Table of bulk modulus, formation energy and elastic constant C11 for crystals that contain platinum

The table lists 8 crystals that contain platinum. For each, it gives the bulk modulus, formation energy and elastic constant C11. The values were calculated with rev-vdW-DF2 in VASP 6.6.1.

\begin{tabular}{lrrrr}
\hline
crystal & structure & bulk modulus (GPa) & formation energy (eV/atom) & C11 (GPa) \\
\hline
TaPtSe4 & P-3m1 & 40.5 & -0.548 & 129.09 \\
NbPtSe2S2 & P3m1 & 44.3 & -0.687 & 144.06 \\
PtTe2 & CdI2 type & 61.4 & -0.376 & 150.87 \\
HfPtS4 & P3m1 & 42.2 & -1.094 & 156.33 \\
PtSe2 & CdI2 type & 59.8 & -0.378 & 177.03 \\
PtTeO & P3m1 & 109.6 & -0.335 & 196.82 \\
HfPtSi & half-Heusler & 168.1 & -0.992 & 233.18 \\
NiPt3 & Cu3Au type & 249.2 & -0.059 & 333.49 \\
\hline
\end{tabular}

The highest elastic constant C11 belonged to NiPt3. It came to 333.49 GPa. The lowest belonged to TaPtSe4, at 129.09 GPa. We saw a tendency in the table. Where the elastic constant C11 was higher, the bulk modulus was mostly higher too. Compare HfPtS4 with NbPtSe2S2. The elastic constant C11 of HfPtS4 was 156.33 GPa, that of NbPtSe2S2 was 144.06 GPa. The bulk modulus came to 42.2 GPa and 44.3 GPa. So the bulk modulus of HfPtS4 was lower, against the tendency. The mean elastic constant C11 was 150.06 GPa for the 3 crystals that contain selenium. It was 214.14 GPa for all other crystals.